For 6 films that contain oxygen, we calculated electron affinity and minimum direct gap with PBEsol in CP2K 2026.2. The results are in the table. The structures were relaxed beforehand with PBE.

```
crystal      crystal structure    film  electron affinity (eV)  minimum direct gap (eV)
SiO2(100)             I4_1/amd   5.3 Å                     3.2                    4.197
MgWO4(010)                P2/c  17.3 Å                     3.7                    3.450
YNbO4(100)                P2_1  15.6 Å                     4.1                    2.931
HfTiO4(010)                 Pc   5.0 Å                     4.6                    3.305
AgIO4(110)               I-42m   3.7 Å                     5.9                    1.511
SnSiO4(010)               Cmmm   6.5 Å                     6.0                    1.555
```

Where the minimum direct gap is larger, the electron affinity is usually smaller. The trend fails for HfTiO4(010) and YNbO4(100). HfTiO4(010) has the larger minimum direct gap of the two, 3.305 eV against 2.931 eV. Still, its electron affinity is larger, at 4.6 eV against 4.1 eV. SiO2(100) has the largest minimum direct gap, at 4.197 eV. AgIO4(110) has the smallest minimum direct gap, at 1.511 eV.